Here we collect 12 films that contain oxygen. For each one the table gives the minimum direct gap, ionisation energy and electron affinity, calculated with SCAN using VASP. Before running these calculations, we relaxed all structures with LDA.

| crystal | crystal structure | film | minimum direct gap (eV) | ionisation energy (eV) | electron affinity (eV) |
|---|---|---|---|---|---|
| Ag2O(111) | – | 8 Å, O at the surface | 0.8 | 5.163 | 4.36 |
| Ag6SeO2(111) | – | 8 Å, Se at the surface | 1.3 | 5.382 | 4.19 |
| ZrO2(100) | P4_2/nmc | 10.7 Å | 3.9 | 5.878 | 1.96 |
| CdO(110) | – | 14 Å, Cd at the surface | 0.5 | 5.915 | 5.46 |
| YClO(101) | P4/nmm | 6.6 Å | 5.0 | 6.747 | 1.71 |
| ScInO3(11-20) | R3c | 10.7 Å | 2.9 | 6.777 | 3.91 |
| Ta2O5(110) | Cmmm | 11.0 Å | 3.3 | 6.815 | 3.97 |
| AlGaO3(001) | C2/m | 11.0 Å | 2.2 | 7.093 | 5.01 |
| TaNO(001) | P2_1/c | 7.6 Å | 2.1 | 7.164 | 5.03 |
| SnSiO4(010) | Cmmm | 12.8 Å | 2.2 | 7.573 | 5.45 |
| TiSiO4(010) | Cmmm | 15.6 Å | 1.3 | 7.843 | 6.59 |
| HfGeO4(100) | Cmmm | 12.9 Å | 1.8 | 8.303 | 6.51 |

Crystals with a larger minimum direct gap tend to have a smaller electron affinity, though not in every case. Compare SnSiO4(010) with Ag6SeO2(111): SnSiO4(010) has a larger minimum direct gap (2.2 eV versus 1.3 eV), and still its electron affinity of 5.45 eV is larger than the 4.19 eV of Ag6SeO2(111). The largest minimum direct gap in the table belongs to YClO(101) (5.0 eV). The smallest minimum direct gap belongs to CdO(110) (0.5 eV).